**Calculated formation energy, degree of spin polarisation near the Fermi level, maximum atomic spin moment and density of states near the Fermi level of crystals that contain ruthenium**

Each row of the table is one of 12 crystals that contain ruthenium. The formation energy, degree of spin polarisation near the Fermi level, maximum atomic spin moment and density of states near the Fermi level are given for each. The calculations used PBEsol and were run in GPAW 26.7.0.

```
crystal             formation energy (eV/atom)  degree of spin polarisation (%)  max. spin moment of an atom (μB)  DOS within 0.2 eV of the Fermi level (states/eV per atom)
CoAgPtRu (Pmmm)                          0.408                             27.5                              1.75                                                       1.45
Ni7Ru (Im-3m)                            0.190                             25.5                              0.81                                                       1.74
CoRu (Pm)                                0.169                              8.9                              1.42                                                       1.35
CoRu (P2/m)                              0.162                              3.0                              0.75                                                       1.40
Co2NiRu3 (Cmmm)                          0.159                              3.8                              0.84                                                       1.25
FeRu7 (Fm-3m)                            0.131                             16.8                              1.57                                                       1.07
CoIr2Ru3 (P-3m1)                         0.076                              7.0                              1.27                                                       1.06
RuSnPb2O6 (I4/m)                        -1.190                             87.1                              1.31                                                       0.46
AlRuSb2O6 (C2/m)                        -1.363                             21.6                              0.46                                                       0.34
LaRuBi2O6 (R3)                          -1.555                             93.4                              0.74                                                       0.47
ZrRuPb2O6 (I4/m)                        -1.783                             83.1                              1.35                                                       0.30
Ba2RuSnO6 (P4/mmm)                      -2.026                             34.8                              1.32                                                       0.36
```

Now compare maximum atomic spin moment and formation energy. In this table there is no clear relation between them. Take CoRu (P2/m) and LaRuBi2O6. By maximum atomic spin moment they are almost twins, at 0.75 μB and 0.74 μB. By formation energy they differ clearly, at 0.162 eV/atom and -1.555 eV/atom.

A word of caution. These calculations do not show whether a crystal can be made. Some of the crystals here exist only on paper.